## The density of states near the Fermi level and mean nearest-neighbour distance of films with (10-10) faces that contain palladium as calculated

The table below lists 7 films with (10-10) faces that contain palladium together with their density of states near the Fermi level and mean nearest-neighbour distance, all of which were calculated with PBEsol in VASP 6.6.1.

```
crystal	crystal structure	film	DOS within 0.2 eV of the Fermi level (states/eV per atom)	mean nearest-neighbour distance (Å)
CoPd(10-10)	R-3m	4.6 Å	1.3	2.4146
Pd3Te4Se2(10-10)	–	10 Å, Se at the surface	0.4	2.5966
PdIr5(10-10)	P-3m1	4.7 Å	1.6	2.5744
PdTe2(10-10)	CdI2 type	14.0 Å	0.4	2.6483
Pd6Si2Ge(10-10)	P-62m	17.0 Å	0.2	2.4273
LaInPd2(10-10)	P6_3/mmc	12.0 Å	0.6	2.7686
Pd(10-10)	hcp	18.8 Å	2.2	2.6940
```

For this set of crystals, the mean nearest-neighbour distance and the density of states near the Fermi level vary largely independently of one another. Although CoPd(10-10) and Pd6Si2Ge(10-10) hardly differ in mean nearest-neighbour distance (2.4146 Å and 2.4273 Å), they are clearly apart in density of states near the Fermi level, the values being 1.3 states/eV per atom for CoPd(10-10) and 0.2 states/eV per atom for Pd6Si2Ge(10-10).